Below are minimum direct gap and effective electron mass of 10 crystals that contain phosphorus, calculated with PBEsol using SIESTA. Relaxation was done separately, with PBE. The mean atomic mass is not a computed result, it follows from the formula.

```
crystal    structure  mean atomic mass (u)  minimum direct gap (eV)  electron mass (mₑ)
Al3InP4         P3m1                  40.0                     1.61               0.380
Al2AsP          P3m1                  40.0                     1.75               0.373
Ga5As4P          R3m                  67.9                     0.43               0.029
BaBPF10        P-62m                  28.4                     7.27               0.711
Ti2AlPd2P        R3m                  61.1                     0.55               1.731
Al3AsP2         Pmm2                  36.3                     1.33               0.299
AlIn4P5          R3m                  64.1                     0.81               0.069
Ga2AsP          P3m1                  61.3                     0.71               0.156
Ti2AlPt2P        R3m                  90.6                     0.65               0.549
Ti2AlNi2P        R3m                  45.2                     0.37               0.909
```

Where the mean atomic mass is higher, the minimum direct gap is mostly smaller. An exception: AlIn4P5 has a higher mean atomic mass than Ti2AlNi2P (64.1 u, 45.2 u), and still its minimum direct gap is larger (0.81 eV, 0.37 eV). The minimum direct gap ranges from 0.37 eV for Ti2AlNi2P to 7.27 eV for BaBPF10.